# Crystals that contain caesium and their calculated density and mean nearest-neighbour distance

Calculations with MACE at the MACE-MPA-0+D3(BJ) level supply the density and mean nearest-neighbour distance of the 14 crystals that contain caesium assembled in the table. The mean atomic mass requires no calculation, since it is fixed by the formula of each crystal.

```json
[
  {"crystal": "CsCl (rock salt)", "density (g/cm³)": 3.33, "mean nearest-neighbour distance (Å)": 3.47, "mean atomic mass (u)": 84.18},
  {"crystal": "CsRbNi2Cl6 (P-6m2)", "density (g/cm³)": 3.51, "mean nearest-neighbour distance (Å)": 2.63, "mean atomic mass (u)": 54.85},
  {"crystal": "CsAsH2O4 (P2_1/m)", "density (g/cm³)": 3.60, "mean nearest-neighbour distance (Å)": 1.50, "mean atomic mass (u)": 34.23},
  {"crystal": "CsBr (rock salt)", "density (g/cm³)": 3.76, "mean nearest-neighbour distance (Å)": 3.61, "mean atomic mass (u)": 106.41},
  {"crystal": "Cs3InBr6 (Fm-3m)", "density (g/cm³)": 3.78, "mean nearest-neighbour distance (Å)": 3.07, "mean atomic mass (u)": 99.30},
  {"crystal": "CsI (rock salt)", "density (g/cm³)": 3.89, "mean nearest-neighbour distance (Å)": 3.81, "mean atomic mass (u)": 129.91},
  {"crystal": "CsBaI3 (Pnma)", "density (g/cm³)": 4.47, "mean nearest-neighbour distance (Å)": 3.50, "mean atomic mass (u)": 130.19},
  {"crystal": "Cs2MnF4 (I4/mmm)", "density (g/cm³)": 4.58, "mean nearest-neighbour distance (Å)": 2.43, "mean atomic mass (u)": 56.68},
  {"crystal": "CsPbBr3 (cubic perovskite)", "density (g/cm³)": 4.59, "mean nearest-neighbour distance (Å)": 3.22, "mean atomic mass (u)": 115.96},
  {"crystal": "CsF (rock salt)", "density (g/cm³)": 4.61, "mean nearest-neighbour distance (Å)": 3.01, "mean atomic mass (u)": 75.95},
  {"crystal": "CsReO4 (I4_1/amd)", "density (g/cm³)": 4.71, "mean nearest-neighbour distance (Å)": 1.98, "mean atomic mass (u)": 63.85},
  {"crystal": "CsTlBrF2 (Imm2)", "density (g/cm³)": 5.44, "mean nearest-neighbour distance (Å)": 2.56, "mean atomic mass (u)": 91.04},
  {"crystal": "CsLaZr2O6 (Amm2)", "density (g/cm³)": 6.12, "mean nearest-neighbour distance (Å)": 2.21, "mean atomic mass (u)": 55.03},
  {"crystal": "CsScHf2O6 (Amm2)", "density (g/cm³)": 7.32, "mean nearest-neighbour distance (Å)": 2.11, "mean atomic mass (u)": 63.08}
]
```

Of the crystals in the table, CsI has the largest mean nearest-neighbour distance, at 3.81 Å, while CsAsH2O4 has the smallest, at 1.50 Å. Taken together, the entries show the mean atomic mass growing with the mean nearest-neighbour distance in most cases, so that a larger mean nearest-neighbour distance mostly goes with a higher mean atomic mass.

One departure from the trend concerns CsRbNi2Cl6 and CsReO4. Although the mean nearest-neighbour distance of CsRbNi2Cl6 is larger, at 2.63 Å compared with 1.98 Å, its mean atomic mass is lower, 54.85 u against 63.85 u. A further exception is found in CsCl and Cs3InBr6: CsCl has the larger mean nearest-neighbour distance (3.47 Å against 3.07 Å), yet its mean atomic mass of 84.18 u is lower than the 99.30 u of Cs3InBr6. A similar mean nearest-neighbour distance does not guarantee a similar mean atomic mass: CsCl and CsBaI3, with 3.47 Å and 3.50 Å, have mean atomic masses of 84.18 u and 130.19 u.